## Films with (110) faces and their calculated minimum direct gap and ionisation energy

Using AM05 in SIESTA, we obtain the minimum direct gap and ionisation energy of 10 films with (110) faces. The table below lists the results. The crystal structures come from an earlier relaxation with PBEsol.

\begin{tabular}{lrrrr}
\hline
crystal & crystal structure & film & minimum direct gap (eV) & ionisation energy (eV) \\
\hline
GeO2(110) & rutile & 9.4 Å & 1.244 & 7.5 \\
LiAlH4(110) & P-43m & 14.2 Å & 3.876 & 6.6 \\
Lu2Si2O7(110) & C2/m & 5.3 Å & 3.704 & 6.2 \\
SiC(110) & zinc blende & 15.4 Å, H-capped & 1.569 & 5.0 \\
HfNF(110) & half-Heusler & 5.4 Å & 2.942 & 4.8 \\
NaC(110) & I4\_1/acd & 7.1 Å & 3.518 & 4.6 \\
SiGe(110) & zinc blende & 5.9 Å, H-capped & 1.591 & 4.6 \\
Pb3Te2Se(110) & I4/mmm & 12.7 Å & 1.099 & 4.5 \\
Sn2SeS(110) & – & 8 Å, S at the surface & 0.789 & 4.4 \\
ScN(110) & rock salt & 9.5 Å & 0.703 & 2.9 \\
\hline
\end{tabular}

The minimum direct gap and the ionisation energy largely go together: a larger minimum direct gap usually comes with a higher ionisation energy. The tendency does not hold for NaC(110) and GeO2(110). With 3.518 eV against 1.244 eV, NaC(110) has the larger minimum direct gap, yet its ionisation energy is lower: 4.6 eV against 7.5 eV. The minimum direct gap ranges from 0.703 eV for ScN(110) to 3.876 eV for LiAlH4(110).